### Density, formation energy and density of states near the Fermi level for a set of crystals of space group R-3m

For 10 crystals of space group R-3m, density, formation energy and density of states near the Fermi level were computed at the LDA level using CP2K and are summarized in the table.

```
crystal      density (g/cm³)  formation energy (eV/atom)  DOS within 0.2 eV of the Fermi level (states/eV per atom)
B2PN                     3.7                       0.765                                                       0.25
Ti5C2N3                  5.5                      −1.764                                                       0.30
Zn5TeS4                  5.8                      −0.546                                                       0.16
Al2Bi2Te3                7.2                      −0.266                                                       0.25
In4BSb4As                7.3                       0.236                                                       0.50
Zr2CO                    7.3                      −2.051                                                       0.29
GeBi2Te2Se2              7.9                      −0.021                                                       0.38
Bi3Se4                   8.2                      −0.255                                                       0.41
Ni3Pb2O2                10.0                      −0.495                                                       0.42
Ni3Pb2                  12.6                       0.077                                                       0.68
```

Among the listed crystals, density of states near the Fermi level is highest for Ni3Pb2 (0.68 states/eV per atom) and lowest for Zn5TeS4 (0.16 states/eV per atom). The data show a general trend of density rising with density of states near the Fermi level. Compared with Al2Bi2Te3, Ti5C2N3 has a higher density of states near the Fermi level (0.30 states/eV per atom against 0.25 states/eV per atom), while its density is lower (5.5 g/cm³ against 7.2 g/cm³). Mean density of states near the Fermi level: 0.26 states/eV per atom for the 3 crystals that contain tellurium, 0.41 states/eV per atom for the rest. With LDA, volumes come out slightly small and densities correspondingly slightly large.